Formation energy and mean nearest-neighbour distance in a set of crystals of the CsCl type

Here are 9 crystals of the CsCl type. The columns show formation energy and mean nearest-neighbour distance. These are calculated values. The method is PET-OMat-S, and the program is UPET.

| crystal | formation energy (eV/atom) | mean nearest-neighbour distance (Å) |
|---|---|---|
| AlAg | 0.026 | 2.792 |
| CuRh | 0.159 | 2.572 |
| AgRu | 0.873 | 2.730 |
| LiPb | -0.288 | 3.089 |
| CoPt | 0.072 | 2.602 |
| YAs | -1.063 | 3.100 |
| YSb | -0.817 | 3.294 |
| YBi | -0.608 | 3.372 |
| TaMo | -0.180 | 2.797 |

There is an inverse trend here. Where the formation energy is higher, the mean nearest-neighbour distance is mostly smaller. An exception is YBi compared with YAs. Its formation energy is higher: -0.608 eV/atom versus -1.063 eV/atom. Its mean nearest-neighbour distance is larger: 3.372 Å versus 3.100 Å. Here the mean nearest-neighbour distance grows steadily: YAs 3.100 Å, YSb 3.294 Å, YBi 3.372 Å. The only change is one element, going down its group. The top value of the mean nearest-neighbour distance belongs to YBi: 3.372 Å. The bottom value belongs to CuRh: 2.572 Å.